**Formation energy and mean nearest-neighbour distance of crystals of three elements**

Calculated values of the formation energy and mean nearest-neighbour distance for 12 crystals of three elements are collected in the table. The calculations used SevenNet-l3i5 in SevenNet. Unlike the other columns, the mean atomic mass is not calculated but taken from the formula.

```
crystal           formation energy (eV/atom)  mean atomic mass (u)  mean nearest-neighbour distance (Å)
ZrTiO4 (P2/c)                        -3.1691                  33.8                                1.967
ZrNbO4 (Pmn2_1)                      -2.8060                  41.4                                2.059
Si3GeO8 (P3m1)                       -2.4565                  23.7                                1.623
Cd2SiO4 (Pbam)                       -1.6256                  45.3                                1.965
Si3Ge3N8 (C2)                        -0.5308                  29.6                                1.773
TiWC (P3m1)                          -0.4998                  81.2                                2.110
FeCo2Si6 (P-3m1)                     -0.4768                  38.0                                2.311
TiAl4C4 (P-3m1)                      -0.2835                  22.6                                2.016
Cu2PdPt (C2/m)                       -0.1175                 107.1                                2.650
Ag4Au4Sn (Imm2)                      -0.0533                 148.7                                2.923
In2AuSb3 (P-3m1)                     -0.0472                 132.0                                2.930
Ni2NCl (P4_2)                         0.1547                  41.7                                1.946
```

Of all the crystals listed, In2AuSb3 has the largest mean nearest-neighbour distance (2.930 Å) and Si3GeO8 the smallest (1.623 Å). A higher mean atomic mass mostly goes with a larger mean nearest-neighbour distance in this table. Cd2SiO4 goes against this tendency. Its mean atomic mass is higher than that of FeCo2Si6 (45.3 u against 38.0 u), yet its mean nearest-neighbour distance, 1.965 Å, is smaller than the 2.311 Å of FeCo2Si6.